Calculated density and mean nearest-neighbour distance for crystals that contain arsenic

Calculations with MACE-MPA-0 in MACE supplied the density and mean nearest-neighbour distance for the 15 crystals that contain arsenic listed here. Calculations of this kind cannot show whether all of these crystals can actually be made, and some of them exist only on paper.

| crystal | density (g/cm³) | mean nearest-neighbour distance (Å) |
|---|---|---|
| Rb5Sr2As3 (I4/mmm) | 3.5 | 3.474 |
| TaNbAs4 (P2/c) | 8.7 | 2.617 |
| Al2Ga2In4SbAs7 (Amm2) | 4.9 | 2.556 |
| Ga2In3As5 (R3m) | 5.2 | 2.568 |
| Ga2InSb2As (P3m1) | 5.3 | 2.661 |
| B4Sb2AsP (P-42m) | 5.3 | 2.087 |
| Cr2AsP (Pmn2_1) | 6.5 | 2.369 |
| Al4As3P (P-43m) | 3.3 | 2.425 |
| La2AsN (P4/mmm) | 6.2 | 2.901 |
| WAs2 (P6_3/mmc) | 9.8 | 2.480 |
| AlGa3AsP3 (Cm) | 3.9 | 2.389 |
| Al3InBi3As (Cm) | 5.9 | 2.663 |
| Al2Ga3As3P2 (R3m) | 4.1 | 2.422 |
| GaB5Sb5As (Cm) | 5.8 | 2.263 |
| La2TaAsO8 (Cm) | 6.9 | 1.989 |

Within this set, mean nearest-neighbour distance and density vary without an evident link. Separating out the 5 crystals that contain aluminium gives an average density of 4.4 g/cm³ for this group and 6.3 g/cm³ for all others.